**Calculated minimum direct gap, electron affinity and ionisation energy of films with (001) faces**

The table below contains 7 films with (001) faces, together with their minimum direct gap, electron affinity and ionisation energy as calculated in GPAW with PBEsol+D3(BJ). The geometries used here come from a relaxation carried out beforehand with r2SCAN.

```
crystal        crystal structure    film  minimum direct gap (eV)  electron affinity (eV)  ionisation energy (eV)
NaMgF3(001)                 Pnma   5.3 Å                      5.7                     2.0                    7.76
CsBaI3(001)                 Pnma  10.1 Å                      3.7                     1.9                    5.55
CaI2(001)                   Pnnm  13.7 Å                      3.6                     2.3                    5.96
Na2Be2O3(001)             P2_1/c  12.3 Å                      3.1                     1.5                    4.65
Cs3HF2(001)                 Immm  19.2 Å                      2.8                     0.7                    2.92
LiH(001)               rock salt  16.1 Å                      2.3                     1.7                    3.87
AlGaInN3(001)               P2_1   9.8 Å                      1.6                     4.5                    6.11
```

As a general tendency, the electron affinity is larger where the ionisation energy is higher. An exception is found in NaMgF3(001) and CaI2(001): although the ionisation energy of NaMgF3(001) is higher (7.76 eV against 5.96 eV), its electron affinity is smaller than that of CaI2(001) (2.0 eV against 2.3 eV). The ionisation energy is highest for NaMgF3(001), at 7.76 eV, and lowest for Cs3HF2(001), at 2.92 eV.